Formation energy, extinction coefficient at 193 nm and refractive index at 193 nm for a set of crystals of three elements

Here 10 crystals of three elements are compared by their formation energy, extinction coefficient at 193 nm and refractive index at 193 nm, each value calculated with LAK as implemented in VASP 6.6.1.

| crystal | formation energy (eV/atom) | extinction coefficient at 193 nm | refractive index at 193 nm |
|---|---|---|---|
| NiIrGe2 (Pmc2_1) | -0.2604 | 2.5 | 1.8 |
| MgGeP2 (I-42d) | -0.4169 | 2.4 | 1.8 |
| NbCo2Ag (Heusler) | 0.4849 | 1.8 | 1.1 |
| CuInS2 (P-4m2) | -0.7763 | 1.7 | 2.2 |
| Al8Pt7Ru (Pm-3m) | -0.9443 | 1.6 | 2.3 |
| Al8Pt3Ru5 (Pm-3m) | -0.9847 | 1.4 | 2.4 |
| YCuS2 (P-4m2) | -1.4846 | 1.4 | 2.2 |
| Al8Pt5Ru3 (Pm-3m) | -0.9659 | 1.4 | 2.4 |
| ZnGeO3 (R3c) | -1.7994 | 0.5 | 2.3 |
| ZnSiO3 (R3c) | -2.2766 | 0.2 | 2.2 |

Formation energy and extinction coefficient at 193 nm tend to move together here, a higher formation energy mostly coming with a higher extinction coefficient at 193 nm. NbCo2Ag runs against this trend. Its formation energy is higher than that of NiIrGe2 (0.4849 eV/atom against -0.2604 eV/atom), yet its extinction coefficient at 193 nm is lower (1.8 against 2.5). Of all entries, NiIrGe2 shows the highest extinction coefficient at 193 nm (2.5), while ZnSiO3 shows the lowest (0.2).